## Computed surface energy and minimum direct gap across films that contain magnesium

Here are 12 films that contain magnesium, with their surface energy and minimum direct gap as calculated with PBEsol using GPAW.

```
crystal	crystal structure	film	surface energy (J/m²)	minimum direct gap (eV)
MgZnPI(11-20)	P3m1	4.3 Å	0.309	2.4
Mg4TeS3(11-20)	P3m1	10.4 Å	0.434	2.3
CaMg2Sb2(0001)	P-3m1	22.4 Å	0.584	1.7
MgF2(110)	rutile	6.5 Å	0.609	6.1
MgSiAs2(110)	I-42d	8.4 Å	0.712	0.9
MgSiP2(110)	I-42d	4.1 Å	0.754	1.5
CaLi4MgSi2(11-20)	R3m	6.7 Å	0.756	0.2
Mg5ZnO6(100)	C2/m	19.0 Å	0.983	3.4
MgGeO3(0001)	R-3	4.6 Å	1.058	3.5
MgZnO2(100)	Pmn2_1	8.2 Å	1.243	2.2
MgO(11-20)	P6_3/mmc	7.0 Å	1.243	3.1
MgTiO3(11-20)	R-3	5.1 Å	1.265	3.3
```

Knowing the surface energy of a crystal here says little about its minimum direct gap. For surface energy, the 5 crystals that contain oxygen average 1.158 J/m², against 0.594 J/m² for the others.